Volume per atom and minimum direct gap: crystals of space group P-4m2

This table holds calculated volume per atom and minimum direct gap for 14 crystals of space group P-4m2. The method is PBE, and the program is SIESTA 5.4.2. Unlike the other columns, the mean atomic mass is taken from the formula alone.

```
crystal,mean atomic mass (u),volume per atom (Å³),minimum direct gap (eV)
AlBN2,16.45,8.221,3.05
ScNbO4,33.64,10.853,2.05
Hf3TiO8,59.28,11.085,2.28
ZrHfO4,55.62,11.487,4.23
LuNbO4,55.31,11.556,1.92
Hf3SnO8,65.18,11.616,2.19
NbInO4,45.29,11.741,2.14
MgZnO2,30.42,12.375,1.96
GeSn3O8,46.40,13.932,0.73
GaBP2,35.62,16.170,0.36
AlBP2,24.93,16.246,0.81
ZrTiS4,44.56,19.758,0.33
RbCaInP2,60.46,34.866,0.87
Pb2TeSe,155.24,45.668,0.90
```

- Crystals with a larger volume per atom mostly have a smaller minimum direct gap.
- Compare Pb2TeSe and GaBP2. The volume per atom of Pb2TeSe is larger, 45.668 Å³ against 16.170 Å³, but its minimum direct gap is larger: 0.90 eV against 0.36 eV.
- The volume per atom ranges from 8.221 Å³ for AlBN2 up to 45.668 Å³ for Pb2TeSe.
- Same volume per atom within a small margin, 11.487 Å³ for ZrHfO4 and 11.616 Å³ for Hf3SnO8, but a clear gap in minimum direct gap: 4.23 eV and 2.19 eV.